Computed densities of states near the Fermi level of crystals that contain molybdenum

For 9 crystals that contain molybdenum I ran PBEsol calculations in CP2K. The table gives the resulting densities of states near the Fermi level. The structures were relaxed beforehand with PBE. The mean atomic mass column comes straight from the formula.

```
crystal    structure  mean atomic mass (u)  DOS within 0.2 eV of the Fermi level (states/eV per atom)
NbMoN2      P6_3/mmc                  54.2                                                       0.33
WMoC2          P-3m1                  76.0                                                       0.34
VMoSi4          Cmmm                  43.2                                                       0.35
Ba2MoGeO6     P4/mmm                  53.9                                                       0.40
MnMoN          I-4m2                  55.0                                                       0.54
Mo2N            R-3m                  68.6                                                       0.57
PdMoGe         P-62m                  91.7                                                       0.86
TiMo2           Fmmm                  79.9                                                       1.05
Au7Mo          Im-3m                 184.3                                                       1.24
```

The density of states near the Fermi level is highest for Au7Mo, with 1.24 states/eV per atom, and lowest for NbMoN2, with 0.33 states/eV per atom. Where the density of states near the Fermi level is higher, the mean atomic mass is mostly higher as well. VMoSi4 and NbMoN2 go against this. VMoSi4 has the higher density of states near the Fermi level (0.35 states/eV per atom against 0.33 states/eV per atom), yet its mean atomic mass is lower: 43.2 u against 54.2 u.